The table holds calculated layer spacing, mean nearest-neighbour distance and energy above the bulk. It covers 7 sheets that contain palladium. The method is r2SCAN+D3(BJ), and the program is VASP 6.6.1.

| crystal | form | layer spacing (Å) | mean nearest-neighbour distance (Å) | energy above the bulk (J/m²) |
|---|---|---|---|---|
| Pd3P2S8 | 2 layers | 7.30 | 2.10 | 0.43 |
| PdPtTeS | 4 layers | 6.33 | 2.47 | 0.78 |
| Ta2PdSe6 | 2 layers | 6.23 | 2.53 | 0.44 |
| Nb2PdSe3S3 | 2 layers | 6.03 | 2.44 | 0.46 |
| TaNbPdS6 | 2 layers | 5.86 | 2.40 | 0.45 |
| Nb2PdS6 | 2 layers | 5.84 | 2.40 | 0.47 |
| PdPt3S8 | 2 layers | 5.52 | 2.38 | 0.40 |

The layer spacing ranges from 5.52 Å for PdPt3S8 to 7.30 Å for Pd3P2S8. In this table, layer spacing and mean nearest-neighbour distance show no clear relation.